**A table of crystals that contain niobium with formation energy, volume per atom and density**

Here are 14 crystals that contain niobium. We calculated their formation energy, volume per atom and density with rev-vdW-DF2, using Quantum ESPRESSO 7.5.

```
crystal	structure	formation energy (eV/atom)	volume per atom (Å³)	density (g/cm³)
NbWSe4	P-6m2	-0.7269	21.3	7.7
TaNbWMoSe8	Pmm2	-0.7203	21.3	7.7
NbMo3Te8	P-6m2	-0.2658	25.9	7.5
NbTe2	Pa-3	-0.0462	27.0	7.1
NbW3S8	P-6m2	-1.0156	18.3	6.8
NbMo3Se8	P-6m2	-0.7208	20.8	6.7
NbW2MoS8	Pmm2	-1.0398	18.2	6.2
NbWS4	P-6m2	-1.0785	18.6	6.0
NbSeS	P-3m1	-1.0578	20.5	5.5
NbPI	P-6m2	-0.3004	25.3	5.5
TaNb3S8	R3m	-1.2097	19.3	5.1
NbMo3S8	P-6m2	-1.0691	18.3	4.8
NbIn3P2Cl2	Fmm2	-0.4039	25.2	4.7
Nb3MoS8	Pmm2	-1.1566	19.1	4.6
```

Put the volume per atom next to the formation energy. Mostly, when one goes up, so does the other. Here's an exception. The volume per atom of TaNb3S8, 19.3 Å³, is larger than the 18.2 Å³ of NbW2MoS8. Even so, the formation energy of TaNb3S8 is lower: -1.2097 eV/atom, where NbW2MoS8 has -1.0398 eV/atom. Another exception is Nb3MoS8 and NbW3S8. Of the two, Nb3MoS8 has the larger volume per atom, 19.1 Å³ to 18.3 Å³. Yet the formation energy of Nb3MoS8 is lower, -1.1566 eV/atom to -1.0156 eV/atom. Mean formation energy: -1.0896 eV/atom for the 7 crystals that contain sulfur, -0.4549 eV/atom for the others. Here's a series where just one element moves down its group: NbMo3S8 -1.0691 eV/atom, NbMo3Se8 -0.7208 eV/atom, NbMo3Te8 -0.2658 eV/atom. Each step raises the formation energy. Which crystal has the highest formation energy? That's NbTe2, at -0.0462 eV/atom. The lowest belongs to TaNb3S8, at -1.2097 eV/atom.